## Band gaps for a set of crystals of space group Pm that contain nitrogen

Listed below are 9 crystals of space group Pm that contain nitrogen with their band gaps. These are calculated values, obtained with PBE in SIESTA. The calculations used crystal structures that had previously been relaxed with PBEsol. The mean atomic mass is simply derived from the formula and is not a calculated result.

```
crystal,band gap (eV),mean atomic mass (u)
Zr2TaVC2N2,0.00,58.3
Zr4Nb2CN5,0.00,52.7
AlGa3AsN3,0.00,44.1
Sc4AlGaIn4N10,1.74,43.8
AlGa2BP3N,0.00,35.5
Ge2SiN4,2.95,32.8
HfSi5N8,2.91,30.8
ZrSi5N8,2.60,24.6
TiSi5N8,2.12,21.5
```

There is a general tendency for the band gap to be smaller where the mean atomic mass is higher. This does not hold for Ge2SiN4 and TiSi5N8. The mean atomic mass of Ge2SiN4 is higher, at 32.8 u against 21.5 u, but its band gap is larger, at 2.95 eV against 2.12 eV. Although the mean atomic mass of AlGa3AsN3 and that of Sc4AlGaIn4N10 are almost equal, at 44.1 u and 43.8 u, their band gap differs clearly: 0.00 eV against 1.74 eV. The band gap increases steadily down the group in the series TiSi5N8 2.12 eV, ZrSi5N8 2.60 eV, HfSi5N8 2.91 eV.